Calculated surface energy and work function of films that contain scandium

Calculated values of surface energy and work function for 17 films that contain scandium follow. Method: PBEsol. Program: SIESTA.

```
crystal          crystal structure    film  surface energy (J/m²)  work function (eV)
ScPdSb(110)           half-Heusler  11.1 Å                    1.5                3.70
Sc2Al(10-10)              P6_3/mmc   8.4 Å                    1.7                3.24
Sc3GaIn2N6(010)               C2/m   4.8 Å                    2.3                3.69
ScAlAg2(110)               Heusler   6.9 Å                    1.5                3.69
ScInCu2(110)               Heusler   4.5 Å                    1.7                3.88
Sc4AlN5(100)                  C2/m  18.0 Å                    3.8                2.54
YScIn2N4(010)                 C2/m   5.0 Å                    2.3                3.59
Sc2In(11-20)              P6_3/mmc   7.5 Å                    1.4                3.39
ScAlCdAg(110)                F-43m   9.4 Å                    1.3                3.98
Sc3Al(111)              Cu3Au type  12.6 Å                    1.5                3.26
SrScSi2Sn2(010)               Amm2   6.4 Å                    0.8                3.35
Sc3In2N5(100)                 C2/m  18.4 Å                    2.6                4.92
ScZnPd(100)                   Cmcm   6.4 Å                    1.8                3.40
Y2Sc2Si3(11-20)              P-6m2   9.4 Å                    1.2                3.31
ScTaGa2As2(110)               F222   6.6 Å                    1.3                4.16
Sc3CoC4(010)                  Immm   8.6 Å                    2.9                3.73
Y2Sc3N5(010)                  Immm   9.3 Å                    1.2                3.10
```

No clear relation between the surface energy and the work function is seen in this table. Of the listed crystals, 5 contain nitrogen. Their mean surface energy is 2.4 J/m², against 1.6 J/m² for the remainder. Sc4AlN5(100) has the highest surface energy in the table (3.8 J/m²), and SrScSi2Sn2(010) has the lowest surface energy (0.8 J/m²).